I ran LDA calculations in the unnamed code for 11 films that contain phosphorus and collected their surface energy, electron affinity, band gap and ionisation energy in the table below.

| crystal | crystal structure | film | surface energy (J/m²) | electron affinity (eV) | band gap (eV) | ionisation energy (eV) |
|---|---|---|---|---|---|---|
| GaAlP2(11-20) | P3m1 | 7.6 Å | 0.9 | 4.100 | 1.75 | 5.848 |
| Al2GaP3(11-20) | P3m1 | 9.6 Å | 1.1 | 4.856 | 0.88 | 5.734 |
| BP(11-20) | wurtzite | 9.5 Å | 2.0 | 4.583 | 1.10 | 5.682 |
| AlInP2(11-20) | R3m | 6.0 Å | 0.9 | 5.121 | 0.53 | 5.651 |
| Al2Ga2As3P(11-20) | R3m | 5.9 Å | 0.9 | 5.252 | 0.20 | 5.453 |
| Ga3AsP2(11-20) | P3m1 | 7.7 Å | 0.9 | 4.392 | 0.98 | 5.368 |
| InP(10-10) | wurtzite | 10.7 Å | 0.7 | 4.303 | 0.99 | 5.292 |
| In3AsP2(11-20) | P3m1 | 6.2 Å | 0.8 | 4.874 | 0.40 | 5.271 |
| Ga2AsP(11-20) | R3m | 9.7 Å | 0.9 | 4.561 | 0.70 | 5.258 |
| Ga2In3As2P3(010) | Imm2 | 8.1 Å | 0.8 | 4.284 | 0.88 | 5.163 |
| InCuPI(11-20) | R3m | 18.6 Å | 0.5 | 4.318 | 0.76 | 5.080 |

I get the largest band gap for GaAlP2(11-20), at 1.75 eV, and the smallest band gap for Al2Ga2As3P(11-20), at 0.20 eV. On the whole, the band gap is smaller where the electron affinity is larger.

BP(11-20) and Ga2In3As2P3(010) go against this. BP(11-20) has the larger electron affinity of the two, 4.583 eV compared with 4.284 eV, but its band gap, 1.10 eV, is larger than the 0.88 eV of Ga2In3As2P3(010). Averaged over the 5 crystals that contain arsenic, the band gap is 0.63 eV. For the rest it is 1.00 eV.